Using the unnamed code with PBEsol, the shear modulus and lattice parameter a were calculated for 16 crystals of space group I-42m that contain sulfur, and the results are gathered in the table. The mean atomic mass in the table requires no calculation, since it follows from the formula.

| crystal | shear modulus (GPa) | mean atomic mass (u) | a (Å) |
|---|---|---|---|
| Sc2CuAgS4 | 10 | 48.70 | 5.7113 |
| KMg2InS4 | 12 | 41.35 | 6.5460 |
| ScGaCu2S4 | 16 | 46.25 | 5.4581 |
| KMg2GaS4 | 17 | 35.71 | 6.4811 |
| HfZnCu2S4 | 17 | 62.40 | 5.4079 |
| AlAgHg2S4 | 18 | 83.03 | 5.7511 |
| CdAg2SiS4 | 18 | 60.56 | 5.5171 |
| Mg2ZnHgS4 | 20 | 55.35 | 5.6614 |
| Li4CuAg3S4 | 21 | 45.26 | 5.8046 |
| SrCu2SiS4 | 22 | 46.38 | 6.1370 |
| Zn2GaAgS4 | 28 | 54.57 | 5.4944 |
| Cu2HgSiS4 | 30 | 60.50 | 5.4134 |
| Cu2ZnSnS4 | 31 | 54.93 | 5.3724 |
| Cu3AsS4 | 34 | 49.23 | 5.2272 |
| Be2AlCuS4 | 49 | 29.60 | 5.0194 |
| Be2GaCuS4 | 50 | 34.94 | 5.0445 |

The lattice parameter a and the shear modulus tend to run counter to each other, with a larger lattice parameter a generally accompanied by a lower shear modulus. Still, there are departures from the trend, such as SrCu2SiS4 and ScGaCu2S4. Here SrCu2SiS4 has the larger lattice parameter a, at 6.1370 Å against 5.4581 Å, while its shear modulus is higher, at 22 GPa against 16 GPa.

The lattice parameter a spans from 5.0194 Å for Be2AlCuS4 up to 6.5460 Å for KMg2InS4. The 3 crystals that contain magnesium have a mean lattice parameter a of 6.2295 Å, compared with 5.4891 Å for the rest. Calculations of this kind do not tell us whether all of these crystals can actually be made, and some of them exist only on paper.